Minimum direct gaps of crystals of space group R-3m that contain fluorine

For 6 crystals of space group R-3m that contain fluorine I ran GLLB-SC calculations in GPAW 26.7.0 to get the minimum direct gaps. The values are in the table. I used structures relaxed beforehand with PBE. The mean atomic mass is fixed by the formula, so it is not part of the calculated results.

| crystal | mean atomic mass (u) | minimum direct gap (eV) |
|---|---|---|
| PtPbF6 | 65 | 3.6 |
| NaScF4 | 24 | 10.6 |
| CsNaF2 | 48 | 10.9 |
| RbNaF2 | 37 | 11.5 |
| KNaF2 | 25 | 12.1 |
| NaLiP2F12 | 20 | 12.6 |

Of all rows, NaLiP2F12 shows the largest minimum direct gap, at 12.6 eV. The smallest minimum direct gap belongs to PtPbF6, at 3.6 eV. The minimum direct gap and the mean atomic mass tend to move in opposite directions in this table, although a few rows break the pattern. One exception is RbNaF2: its minimum direct gap is larger than that of NaScF4 (11.5 eV against 10.6 eV), yet its mean atomic mass is higher (37 u against 24 u). Replacing one element by the next in its group, KNaF2 12.1 eV, RbNaF2 11.5 eV, CsNaF2 10.9 eV, lowers the minimum direct gap each time.